Gap between filled and empty levels and maximum atomic spin moment for a set of point defects in crystals that contain cadmium

This table summarizes gap between filled and empty levels and maximum atomic spin moment of 6 point defects in crystals that contain cadmium, as computed at the PBE+D3(BJ) level with Quantum ESPRESSO 7.5.

| crystal | crystal structure | defect | gap between filled and empty levels (eV) | max. spin moment of an atom (μB) |
|---|---|---|---|---|
| CdHg3I8 | P-42m | I vacancy (next to 1 Cd and 1 Hg), cell of 23 atoms | 0.23 | 0.27 |
| CdCl2 | R-3m | 14.3% Sb | 0.23 | 0.37 |
| CdPbI4 | P3m1 | I vacancy (site 1 of 4), cell of 23 atoms | 0.18 | 0.13 |
| CdI2 | P3m1 | 4.17% Se | 0.00 | 0.28 |
| CdH2O2 | P-3m1 | Cd vacancy, −1.6% biaxial strain in the (0001) plane, cell of 44 atoms | 0.00 | 0.07 |
| MgCdI2Br2 | Pmm2 | 25% Te | 0.30 | 0.41 |

With 0.41 μB, the maximum atomic spin moment of MgCdI2Br2 with 25% Te is the largest in the set. At the other end, the Cd vacancy in CdH2O2 has 0.07 μB. A larger gap between filled and empty levels mostly goes with a larger maximum atomic spin moment, though not in every case. Compared with CdI2 with 4.17% Se, the I vacancy in CdPbI4 has a larger gap between filled and empty levels (0.18 eV versus 0.00 eV) and yet a smaller maximum atomic spin moment (0.13 μB versus 0.28 μB).